Table of maximum atomic spin moment, density of states near the Fermi level and degree of spin polarisation near the Fermi level for crystals that contain cobalt

I have now computed maximum atomic spin moment, density of states near the Fermi level and degree of spin polarisation near the Fermi level for 11 crystals that contain cobalt with r2SCAN, running GPAW, and the results are collected in the following table. The crystal structures used here had already been relaxed with PBE before I ran these calculations.

<table>
<tr><th>crystal</th><th>structure</th><th>max. spin moment of an atom (μB)</th><th>DOS within 0.2 eV of the Fermi level (states/eV per atom)</th><th>degree of spin polarisation (%)</th></tr>
<tr><td>CoMoSi</td><td>half-Heusler</td><td>0.50</td><td>1.021</td><td>86.72</td></tr>
<tr><td>FeCo7</td><td>Pmm2</td><td>2.83</td><td>0.905</td><td>71.34</td></tr>
<tr><td>Co4AgRh</td><td>P-6</td><td>2.04</td><td>0.731</td><td>60.60</td></tr>
<tr><td>MnFeCo2</td><td>Cmm2</td><td>2.95</td><td>0.685</td><td>15.93</td></tr>
<tr><td>CoAg</td><td>P4/nmm</td><td>2.01</td><td>0.592</td><td>54.27</td></tr>
<tr><td>TiCoRuW</td><td>P4mm</td><td>1.50</td><td>0.574</td><td>20.64</td></tr>
<tr><td>MnCoNiPd</td><td>Pmm2</td><td>3.72</td><td>0.523</td><td>46.94</td></tr>
<tr><td>CoAg</td><td>WC type</td><td>2.06</td><td>0.503</td><td>48.44</td></tr>
<tr><td>CoBC</td><td>P-6m2</td><td>1.80</td><td>0.443</td><td>82.17</td></tr>
<tr><td>Fe2CoPd</td><td>P4/mmm</td><td>3.15</td><td>0.396</td><td>40.42</td></tr>
<tr><td>Al2CoCu</td><td>P4/mmm</td><td>0.79</td><td>0.278</td><td>0.72</td></tr>
</table>

Knowing the degree of spin polarisation near the Fermi level of a crystal here tells me little about its maximum atomic spin moment. For the 3 entries that contain iron, I get a mean maximum atomic spin moment of 2.98 μB. The other crystals give a mean of 1.80 μB.